### Computed minimum direct gap, ionisation energy and electron affinity for a set of films that contain tellurium

The table below collects the minimum direct gap, ionisation energy and electron affinity of 15 films that contain tellurium, all of which were calculated with LDA in VASP. The calculations start from crystal structures that had already been relaxed with r2SCAN.

| crystal | crystal structure | film | minimum direct gap (eV) | ionisation energy (eV) | electron affinity (eV) |
|---|---|---|---|---|---|
| RbInTe2(101) | I4/mcm | 11.3 Å | 1.43 | 4.9 | 3.58 |
| Hg2TeS(11-20) | R3m | 6.6 Å | 0.69 | 5.4 | 4.76 |
| CdTe(11-20) | wurtzite | 11.5 Å | 1.33 | 5.6 | 4.23 |
| MgZn2Te3(100) | Imm2 | 4.4 Å | 2.46 | 5.8 | 3.30 |
| Zn4TeSe2S(100) | I-42m | 14.2 Å | 0.81 | 5.0 | 4.29 |
| MgCdTe2(11-20) | P3m1 | 9.2 Å | 1.92 | 5.8 | 3.93 |
| Sn3TeSe2(100) | Immm | 4.4 Å | 0.78 | 4.7 | 3.99 |
| CdHgTeSe(11-20) | P3m1 | 6.8 Å | 1.19 | 5.7 | 4.53 |
| Ge2TeSe(010) | Cm | 10.1 Å | 0.95 | 5.1 | 4.37 |
| Ge2BiSbTe5(010) | Cm | 12.1 Å | 0.66 | 4.9 | 4.26 |
| Cd5Te4Se(100) | I-4m2 | 9.1 Å | 1.18 | 5.5 | 4.34 |
| CdPb4Te4S(11-20) | R3m | 8.8 Å | 1.10 | 5.0 | 4.07 |
| Zn2TeS(11-20) | R3m | 8.1 Å | 1.73 | 5.7 | 3.96 |
| ZnCd2Te2Se(010) | Imm2 | 6.6 Å | 1.01 | 5.4 | 4.37 |
| Cd3Te2Se(010) | Imm2 | 20.2 Å | 0.72 | 5.5 | 4.78 |

Broadly speaking, the minimum direct gap falls as the electron affinity rises in this set, so that crystals with a larger electron affinity mostly show a smaller minimum direct gap. The comparison between CdHgTeSe(11-20) and Sn3TeSe2(100) does not fit this picture. The electron affinity of CdHgTeSe(11-20) is 4.53 eV, larger than the 3.99 eV of Sn3TeSe2(100), but the minimum direct gap of CdHgTeSe(11-20) is larger, at 1.19 eV compared with 0.78 eV. For the 7 crystals that contain selenium, the minimum direct gap averages 0.95 eV, whereas for the remaining crystals it averages 1.42 eV. A close match in electron affinity does not guarantee a similar minimum direct gap: Sn3TeSe2(100) and Zn2TeS(11-20), with 3.99 eV and 3.96 eV, have a minimum direct gap of 0.78 eV and 1.73 eV respectively.